The table below lists the Young's modulus, minimum optical phonon frequency and birefringence of 8 crystals that contain nitrogen, all calculated with PBE in VASP.

| crystal | structure | Young's modulus (GPa) | min. optical phonon at Γ (cm⁻¹) | birefringence, extraordinary less ordinary index |
|---|---|---|---|---|
| B4PN3 | P-43m | 596.6 | 481 | 0.00 |
| InB3N4 | P-43m | 359.9 | 269 | 0.00 |
| ScAl2InN4 | R-3m | 333.6 | 111 | 0.04 |
| ScAlInN3 | P3m1 | 289.0 | 126 | 0.01 |
| Al2GaB2N5 | R3m | 267.3 | 112 | −0.03 |
| YScInN3 | P3m1 | 242.5 | 99 | −0.06 |
| ScAl2InN4 | I-4 | 186.6 | 185 | −0.06 |
| YAlN2 | R3m | 64.7 | 136 | −0.19 |

There is a rough trend that the Young's modulus is higher where the birefringence is higher. ScAl2InN4 (R-3m) and B4PN3 do not follow this. The birefringence of ScAl2InN4 (R-3m) is higher (0.04 versus 0.00), but its Young's modulus of 333.6 GPa is lower than the 596.6 GPa of B4PN3.